Crystals of space group P-6m2 that contain phosphorus: density, volume per atom and formation energy

Below are calculated values of the density, volume per atom and formation energy for 9 crystals of space group P-6m2 that contain phosphorus. The method throughout was PET-MAD-S 1.6, run in UPET. The mean atomic mass is not a calculated result. It follows directly from the formula.

```
crystal,density (g/cm³),mean atomic mass (u),volume per atom (Å³),formation energy (eV/atom)
Cu3AsP,5.775,59.3,17.05,0.15
AlGaIn2Sn8P4,6.026,87.5,24.11,0.12
Ti2P4Te,3.365,49.6,24.48,-0.01
Ti2P4Se,3.112,42.7,22.76,-0.14
Ti2P4S,2.732,36.0,21.85,-0.19
YZn3As2P,4.277,66.6,25.84,-0.51
Ba2Ag2BiP,6.794,121.7,29.75,-0.81
BaLiP,3.819,58.4,25.40,-1.08
KPb2PCl2,5.309,92.6,28.95,-1.09
```

Formation energy and volume per atom broadly run against each other here: a higher formation energy usually comes with a smaller volume per atom. Compare AlGaIn2Sn8P4 and Ti2P4S. Although AlGaIn2Sn8P4 has the higher formation energy (0.12 eV/atom, with -0.19 eV/atom for Ti2P4S), its volume per atom is larger, at 24.11 Å³ against 21.85 Å³.

Taking only the 3 crystals that contain titanium gives a mean formation energy of -0.11 eV/atom. The rest of the table gives -0.54 eV/atom. With just one element replaced by the next in its group, the formation energy goes up step by step: Ti2P4S -0.19 eV/atom, Ti2P4Se -0.14 eV/atom, Ti2P4Te -0.01 eV/atom. The formation energy is highest for Cu3AsP (0.15 eV/atom) and lowest for KPb2PCl2 (-1.09 eV/atom).